For 8 point defects in crystals that contain selenium, the table gives the change in volume per atom and distance to the site's neighbours as calculated with HISS in the unnamed code.

| crystal | crystal structure | defect | change in volume (%) | mean distance to neighbours (Å) |
|---|---|---|---|---|
| Bi2SeO2 | I4/mmm | C-doped, cell of 25 atoms | 7.13 | 3.622 |
| GaCuSe2 | I-42d | Ti-doped, cell of 32 atoms | 3.11 | 2.584 |
| CuAgHgSiSe4 | I-4 | Bi-doped, cell of 32 atoms | 2.09 | 2.832 |
| Cu3AsSe4 | I-42m | Mo-doped, cell of 32 atoms | 0.29 | 2.347 |
| MgSe | R3m | P-doped, cell of 24 atoms | −0.09 | 2.567 |
| CdSe | rock salt | S-doped, cell of 54 atoms | −0.44 | 2.767 |
| Cd5HgSe5S | R3 | Mg-doped, cell of 24 atoms | −0.72 | 2.559 |
| Ag2HgSiSe2S2 | C2 | O-doped, cell of 32 atoms | −1.76 | 1.575 |

On the whole, a larger distance to the site's neighbours goes with a larger change in volume per atom. The tendency does not hold for S-doped CdSe and Mo-doped Cu3AsSe4. Although S-doped CdSe has a larger distance to the site's neighbours (2.767 Å, compared with 2.347 Å), its change in volume per atom is smaller: −0.44 % against 0.29 %. A nearly equal distance to the site's neighbours, 2.584 Å for Ti-doped GaCuSe2 and 2.559 Å for Mg-doped Cd5HgSe5S, does not mean a similar change in volume per atom. The values are 3.11 % and −0.72 %.